Results for crystals that contain titanium: minimum optical phonon frequency and mean nearest-neighbour distance

The minimum optical phonon frequency and mean nearest-neighbour distance of 17 crystals that contain titanium were computed in UPET 0.3.1 at the PET-OMAD-S level and are listed here. Unlike the other columns, the mean atomic mass follows directly from the formula.

| crystal | min. optical phonon at Γ (cm⁻¹) | mean nearest-neighbour distance (Å) | mean atomic mass (u) |
|---|---|---|---|
| TiNb3N4 (Pm-3m) | -275.20 | 2.17 | 47.8 |
| ZrTiNb2Si4 (Pmm2) | -45.55 | 2.60 | 54.7 |
| TiAl4Mo (Amm2) | 160.12 | 2.68 | 42.0 |
| TiNbMoSi6 (P2) | 146.12 | 2.53 | 45.0 |
| TiMo5N6 (C2/m) | 148.72 | 2.14 | 51.0 |
| TiVGe2 (Cmmm) | -61.68 | 2.53 | 61.0 |
| TiTaNbAl5 (P4/mmm) | 131.70 | 2.77 | 57.1 |
| TiTaCuRu (F-43m) | 90.58 | 2.67 | 98.4 |
| TiSiSe (P4/nmm) | 131.46 | 2.57 | 51.6 |
| TiAl3C3 (P6_3/mmc) | 110.76 | 2.03 | 23.5 |
| ZrTiCN (P4/mmm) | 240.51 | 2.21 | 41.3 |
| TiRu2Mo (P4/mmm) | 137.85 | 2.61 | 86.5 |
| ZrTi3Si2Ge2 (Pmm2) | 52.26 | 2.63 | 54.5 |
| Zr2HfTiSi8 (Amm2) | 140.19 | 2.54 | 52.8 |
| Ti2SiGe (Immm) | 122.10 | 2.60 | 49.1 |
| BaTiO3 (P4mm) | -117.22 | 2.08 | 46.6 |
| CaTi2SnS6 (P4/mmm) | -154.33 | 2.53 | 44.7 |

In this table, the minimum optical phonon frequency and the mean nearest-neighbour distance show no clear relation. ZrTiCN has the highest minimum optical phonon frequency, 240.51 cm⁻¹, while TiNb3N4 has the lowest, -275.20 cm⁻¹. Phonon frequencies below zero in this table are imaginary frequencies and mark the structure as unstable in this form.